Results for crystals of space group Fm-3m that contain oxygen: lattice parameter a and density

Listed here are the lattice parameter a and density of 12 crystals of space group Fm-3m that contain oxygen, as obtained from PET-OMat-S calculations run in UPET 0.3.1.

```
crystal    a (Å)  density (g/cm³)
Ba2LaTaO6   8.76              6.8
ScTaPb2O6   8.20              8.9
Ba2ScTaO6   8.32              6.9
Sr2MnWO6    8.16              6.2
Ba2TaBiO6   8.69              7.7
MnNi6O8     8.42              5.9
Ba2ZnOsO6   8.20              7.5
Ba2FePbO6   8.38              7.2
CaWPb2O6    8.40              8.2
Gd2TiCoO6   7.71              7.5
Ba2YTaO6    8.53              6.9
Sr2ZnWO6    8.07              6.6
```

The lattice parameter a ranges from 7.71 Å for Gd2TiCoO6 to 8.76 Å for Ba2LaTaO6. Knowing the density of a crystal in this table tells little about its lattice parameter a. The series Ba2ScTaO6 8.32 Å, Ba2YTaO6 8.53 Å, Ba2LaTaO6 8.76 Å replaces one element by the next heavier member of its group each time. The lattice parameter a grows with every replacement. If we separate the 6 crystals that contain barium from the rest, their mean lattice parameter a is 8.48 Å, against 8.16 Å for the rest.